**Calculated density and density of states near the Fermi level of crystals that contain ruthenium**

For 12 crystals that contain ruthenium, the density and density of states near the Fermi level were calculated with LDA, using VASP 6.6.1, and are given below. Unlike the other columns, the mean atomic mass followed directly from the chemical formula.

| crystal | structure | density (g/cm³) | DOS within 0.2 eV of the Fermi level (states/eV per atom) | mean atomic mass (u) |
|---|---|---|---|---|
| NiIrRu2 | P3m1 | 14.78 | 1.0 | 113.3 |
| TaInRu2 | Heusler | 13.46 | 0.1 | 124.5 |
| TiTaRu2 | Heusler | 12.29 | 0.9 | 107.7 |
| TiNbRu4 | F-43m | 10.22 | 1.1 | 90.8 |
| ZrRu | CsCl type | 9.63 | 0.3 | 96.1 |
| Ru3Si2 | P-3m1 | 8.81 | 1.0 | 71.9 |
| Al2RhRu | Heusler | 8.33 | 0.3 | 64.5 |
| Sr2RuPbO6 | I4/m | 7.27 | 0.3 | 58.0 |
| Al2NiRu | P4/mmm | 7.24 | 0.2 | 53.4 |
| LaRuSi3 | I4mm | 6.15 | 0.4 | 64.8 |
| Al4CuRu | R-3m | 4.76 | 0.4 | 45.4 |
| Al6CuRu | P-6m2 | 4.56 | 0.4 | 40.8 |

- Of the crystals in the table, NiIrRu2 had the highest density, at 14.78 g/cm³, and Al6CuRu the lowest, at 4.56 g/cm³.
- The density tended to follow the mean atomic mass. Crystals whose mean atomic mass was higher generally showed a higher density.
- The tendency did not hold for LaRuSi3 and Sr2RuPbO6. LaRuSi3 had a mean atomic mass of 64.8 u and a density of 6.15 g/cm³, while Sr2RuPbO6 had 58.0 u and 7.27 g/cm³, so the higher mean atomic mass came with the lower density.
- LaRuSi3 was less dense than Sr2RuPbO6 despite its heavier atoms. Its volume per atom of 17.5 Å³, against 13.2 Å³ for Sr2RuPbO6, accounted for this.
- A mean density of 6.22 g/cm³ was found for the 4 crystals that contain aluminium, compared with 10.33 g/cm³ for the remaining ones.